A table of ionisation energy, electron affinity and minimum direct gap for films with (110) faces

The ionisation energy, electron affinity and minimum direct gap shown below were not measured but calculated, with HSE06@PBE in GPAW 26.7.0, for 8 films with (110) faces. It is important to know that the atomic positions and cell shapes came from an earlier relaxation with r2SCAN.

\begin{tabular}{lrrrrr}
\hline
crystal & crystal structure & film & ionisation energy (eV) & electron affinity (eV) & minimum direct gap (eV) \\
\hline
C(110) & diamond & 5.0 Å, H-capped & 4.074 & 0.9 & 3.19 \\
SrCl2(110) & fluorite & 17.1 Å & 7.145 & 1.3 & 5.85 \\
Rb2ICl(110) & P4/mmm & 14.6 Å & 5.786 & 1.4 & 4.50 \\
BaSe(110) & rock salt & 13.9 Å & 4.472 & 1.9 & 2.65 \\
SrCaTe2(110) & P4/mmm & 16.2 Å & 4.988 & 2.4 & 2.62 \\
TlI(110) & CsCl type & 8.9 Å & 5.922 & 3.6 & 2.61 \\
CdSe(110) & zinc blende & 10.9 Å & 6.224 & 4.3 & 1.95 \\
Cs2PtBr6(110) & Fm-3m & 7.5 Å & 7.208 & 4.5 & 2.73 \\
\hline
\end{tabular}

As a rule of thumb for this table, a larger electron affinity mostly comes with a smaller minimum direct gap, even if not every pair of crystals follows it. The comparison of Cs2PtBr6(110) with SrCaTe2(110) goes against the trend. Although Cs2PtBr6(110) has the larger electron affinity of the two, 4.5 eV rather than 2.4 eV, its minimum direct gap is larger: 2.73 eV against 2.62 eV. Of all the crystals listed, Cs2PtBr6(110) has the largest electron affinity (4.5 eV) and C(110) the smallest (0.9 eV).